The following table contains the density of states near the Fermi level, mean nearest-neighbour distance and work function of 8 films that contain oxygen. None of the values are measured. They were obtained from calculations with PBE in CP2K.

```
crystal           crystal structure                     film  DOS within 0.2 eV of the Fermi level (states/eV per atom)  mean nearest-neighbour distance (Å)  work function (eV)
SrRuO3(001)                    Pnma                    8.3 Å                                                       0.96                                 2.06               4.623
Nb3W3Se2O10(010)                  –  11 Å, Se at the surface                                                       0.67                                 2.05               4.415
Nb3W3S2O10(010)                   –   11 Å, S at the surface                                                       0.49                                 2.02               4.225
TaWO4(100)                     Cmmm                   14.0 Å                                                       0.47                                 1.97               4.231
WO2(110)                   P4_2/mnm                   14.0 Å                                                       0.34                                 1.96               5.270
WMoO4(010)                     Cmmm                   10.5 Å                                                       0.42                                 1.95               5.160
RuWO4(100)                        –   10 Å, O at the surface                                                       0.57                                 1.92               5.647
TiIrO4(010)                  P2_1/c                    4.8 Å                                                       0.69                                 1.87               6.026
```

Sorting the crystals by mean nearest-neighbour distance reveals no consistent pattern in their density of states near the Fermi level.